Results for point defects in crystals that contain arsenic: outward shift of the neighbours and maximum shift of a host atom

We ran PBEsol calculations in VASP for 13 point defects in crystals that contain arsenic, and the table shows the resulting outward shift of the neighbours and maximum shift of a host atom.

| crystal | crystal structure | defect | mean outward shift of neighbours (Å) | max. shift of a host atom (Å) |
|---|---|---|---|---|
| AlGa2Sb2As | Imm2 | Sb-on-Al antisite, cell of 30 atoms | 0.24 | 0.4 |
| Al6Sb3As2P | P3m1 | Sb-on-Al antisite (site 4 of 6), cell of 48 atoms | 0.22 | 0.3 |
| GaIn4As2P3 | R3m | In-on-P antisite (site 1 of 3), cell of 30 atoms | 0.16 | 0.2 |
| Ga4As3P | Pmm2 | As-on-P antisite, cell of 32 atoms | 0.07 | 0.1 |
| Ga2AsP | R3m | Ga-on-P antisite (site 1 of 2), cell of 32 atoms | 0.07 | 0.1 |
| TaNb5AsP5 | Cm | P vacancy (site 1 of 5), cell of 35 atoms | 0.01 | 0.0 |
| Al4Ga4AsP7 | P3m1 | Ga-on-Al antisite (site 1 of 4), cell of 48 atoms | -0.01 | 0.0 |
| NaYAsBr | P4/mmm | Br vacancy, cell of 31 atoms | -0.06 | 0.1 |
| TaNb3AsP3 | Pmm2 | Nb vacancy (next to 4 As and 2 P), cell of 31 atoms | -0.08 | 0.1 |
| Al3Ga2Sb2As3 | R3m | Al-on-Sb antisite (next to 4 Ga), cell of 30 atoms | -0.12 | 0.2 |
| BaZn2As2 | I4/mmm | As vacancy, cell of 24 atoms | -0.20 | 0.2 |
| Al3GaAsP3 | Cm | P vacancy (next to 2 Al and 2 Ga), −1% biaxial strain in the (001) plane, cell of 31 atoms | -0.24 | 0.6 |
| GaInAsP | P3m1 | In vacancy (next to 4 As), cell of 31 atoms | -0.43 | 0.5 |

We see no clear connection between maximum shift of a host atom and outward shift of the neighbours across these crystals.